Listed below are the outward shift of the neighbours and density of states near the Fermi level of 12 tellurium vacancies, as calculated with rev-vdW-DF2 using VASP.

```
crystal,crystal structure,defect,mean outward shift of neighbours (Å),DOS within 0.4 eV of the Fermi level (states/eV per atom)
CrMoTe4,P-6m2,"Te vacancy (next to 3 Cr), cell of 23 atoms",0.432,0.34
VFeTe4,P-6m2,"Te vacancy (next to 3 Fe), cell of 23 atoms",0.393,0.78
TiTe2,CdI2 type,"Te vacancy, cell of 26 atoms",0.294,0.65
TiWMo2Te8,Pmm2,"Te vacancy (next to 1 Mo and 2 Ti), cell of 23 atoms",0.275,0.26
NbMoTe4,P-6m2,"Te vacancy (next to 3 Nb), cell of 23 atoms",0.254,0.29
CrTe2,P-3m1,"Te vacancy, cell of 26 atoms",0.176,0.57
CrTeSe,P3m1,"Te vacancy, cell of 26 atoms",0.171,0.52
NbW3Te8,Pm,"Te vacancy (site 8 of 8), cell of 23 atoms",0.140,0.40
Mo2Te3Se,P2_1/m,"Te vacancy (site 3 of 3), cell of 23 atoms",0.084,0.40
PtTe,R-3m,"Te vacancy, cell of 27 atoms",-0.014,0.50
TaMoTe4,P-6m2,"Te vacancy (next to 3 Mo), cell of 23 atoms",-0.052,0.59
ZrPbTe3,R3m,"Te vacancy (site 3 of 3), cell of 34 atoms",-0.252,0.34
```

A systematic dependence of the outward shift of the neighbours on the density of states near the Fermi level cannot be identified from these data. The outward shift of the neighbours ranges from -0.252 Å for the Te vacancy in ZrPbTe3 to 0.432 Å for the Te vacancy in CrMoTe4.